The following table gathers the lattice parameter a, effective hole mass and formation energy of 8 crystals with the cubic perovskite structure. All values come from calculations with LAK, carried out in VASP 6.6.1.

| crystal | a (Å) | hole mass (mₑ) | formation energy (eV/atom) |
|---|---|---|---|
| BaZrO3 | 4.240 | 1.268 | -3.6673 |
| CsCaH3 | 4.608 | 0.958 | -0.5370 |
| CsSrH3 | 4.873 | 0.945 | -0.5142 |
| CsBaH3 | 5.192 | 0.784 | -0.4303 |
| SrHfS3 | 4.984 | 0.648 | -1.9716 |
| SrHfSe3 | 5.234 | 0.526 | -1.5598 |
| KPbCl3 | 5.695 | 0.247 | -1.7277 |
| CsPbBr3 | 5.973 | 0.209 | -1.6624 |

The effective hole mass is largest for BaZrO3, where it reaches 1.268 mₑ, and smallest for CsPbBr3, where it comes to 0.209 mₑ. The table suggests that the lattice parameter a generally runs against the effective hole mass: crystals whose effective hole mass is larger mostly have a lattice parameter a that is smaller.

CsBaH3 is one case that doesn't fit. Its effective hole mass of 0.784 mₑ is larger than the 0.648 mₑ of SrHfS3. Its lattice parameter a of 5.192 Å is larger than the 4.984 Å of SrHfS3. Among the crystals, 3 contain hydrogen. Their effective hole mass averages 0.896 mₑ, and that of the others averages 0.580 mₑ. Along CsCaH3 0.958 mₑ, CsSrH3 0.945 mₑ, CsBaH3 0.784 mₑ, where only one element changes and it descends its group, the effective hole mass decreases at every step.